**Table of formation energy, effective hole mass and density for crystals of space group Cm**

The following table covers 15 crystals of space group Cm. Their formation energy, effective hole mass and density are not measured values but results of r2SCAN calculations that I carried out with VASP. The column of mean atomic masses is derived from the formulas alone.

<table>
<tr><th>crystal</th><th>formation energy (eV/atom)</th><th>hole mass (mₑ)</th><th>mean atomic mass (u)</th><th>density (g/cm³)</th></tr>
<tr><td>B6PN5</td><td>-0.842</td><td>0.33</td><td>13.8</td><td>3.4</td></tr>
<tr><td>Al6SbAs2P3</td><td>-0.590</td><td>0.30</td><td>43.9</td><td>3.2</td></tr>
<tr><td>Al2Ga2InP5</td><td>-0.570</td><td>0.31</td><td>46.3</td><td>3.6</td></tr>
<tr><td>Zn3SnO4</td><td>-1.477</td><td>2.99</td><td>47.4</td><td>5.9</td></tr>
<tr><td>Ga5AsP4</td><td>-0.505</td><td>0.21</td><td>54.7</td><td>4.4</td></tr>
<tr><td>AlGa2As2P</td><td>-0.534</td><td>0.21</td><td>57.9</td><td>4.4</td></tr>
<tr><td>Al2GaAs3</td><td>-0.572</td><td>0.22</td><td>58.1</td><td>4.2</td></tr>
<tr><td>ZnBeCdHgS4</td><td>-0.704</td><td>0.46</td><td>64.5</td><td>5.1</td></tr>
<tr><td>Mg4IBr7</td><td>-1.716</td><td>1.15</td><td>65.3</td><td>4.0</td></tr>
<tr><td>K3NaAg8S6</td><td>-0.583</td><td>0.29</td><td>66.4</td><td>4.9</td></tr>
<tr><td>AlGaInAs3</td><td>-0.484</td><td>0.16</td><td>72.7</td><td>4.9</td></tr>
<tr><td>AlGa2InSbAs3</td><td>-0.390</td><td>0.11</td><td>78.5</td><td>5.1</td></tr>
<tr><td>AlGa2In2SbAs4</td><td>-0.398</td><td>0.10</td><td>81.8</td><td>5.2</td></tr>
<tr><td>Ba4Y2ScAlSe10</td><td>-2.121</td><td>0.51</td><td>88.3</td><td>4.9</td></tr>
<tr><td>Ge4Sn4Te7Se</td><td>-0.151</td><td>0.15</td><td>108.6</td><td>6.0</td></tr>
</table>

- A higher formation energy usually goes with a smaller effective hole mass in this table.
- Compared with K3NaAg8S6, Al2Ga2InP5 has a higher formation energy, -0.570 eV/atom against -0.583 eV/atom. Its effective hole mass, however, is larger: 0.31 mₑ for Al2Ga2InP5 and 0.29 mₑ for K3NaAg8S6.
- Zn3SnO4 has the largest effective hole mass in the table, at 2.99 mₑ, while AlGa2In2SbAs4 has the smallest, at 0.10 mₑ.